On the ionisation energy and minimum direct gap of films that contain silicon

The following table holds calculated ionisation energy and minimum direct gap for 16 films that contain silicon. The calculations used LDA and were run in the unnamed plane-wave code.

```
crystal          crystal structure              film  ionisation energy (eV)  minimum direct gap (eV)
SiGe(11-20)                   P3m1   4.0 Å, H-capped                     5.1                      2.0
SiSn2C(11-20)                  R3m             3.8 Å                     4.7                      0.4
In2SiS(11-20)                  R3m             6.4 Å                     5.1                      0.4
SiGe3(11-20)                   R3m   9.8 Å, H-capped                     4.5                      0.9
SiO2(100)                   rutile             8.4 Å                     8.9                      4.8
ZrSi3O8(010)                  Cmmm             9.4 Å                     6.9                      2.2
Si4Ge3C(010)                    Cm             3.7 Å                     5.2                      0.9
SiGeN2O(100)                  P2_1            19.1 Å                     7.0                      3.3
SiS2(110)                    I-42d             9.5 Å                     6.8                      2.3
MgSiO3(11-20)                  R-3             9.4 Å                     7.0                      3.7
SiGe2C(11-20)                  R3m             3.5 Å                     5.0                      0.9
Si3Ge2(001)                   C2/m  10.7 Å, H-capped                     4.9                      1.1
Si2Ge3Sn(11-20)               P3m1   4.0 Å, H-capped                     5.1                      2.0
Si2Ge3C(100)                  Imm2             3.6 Å                     5.2                      1.1
SnSiO4(010)                   Cmmm             6.4 Å                     7.8                      1.8
Mg4SiGe(101)                P4/mmm            14.5 Å                     3.4                      0.4
```

- The minimum direct gap and the ionisation energy mostly rise together: crystals with a larger minimum direct gap usually show a higher ionisation energy.
- The tendency does not hold for SiS2(110) and SnSiO4(010). Although SiS2(110) has a larger minimum direct gap (2.3 eV, compared with 1.8 eV), its ionisation energy is lower: 6.8 eV against 7.8 eV.
- The tendency also fails for SiGe3(11-20) and In2SiS(11-20). Of the two, SiGe3(11-20) has the larger minimum direct gap, at 0.9 eV against 0.4 eV, while its ionisation energy (4.5 eV) is lower than that of In2SiS(11-20) (5.1 eV).
- The mean minimum direct gap is 3.2 eV for the 5 crystals that contain oxygen and 1.1 eV for the others.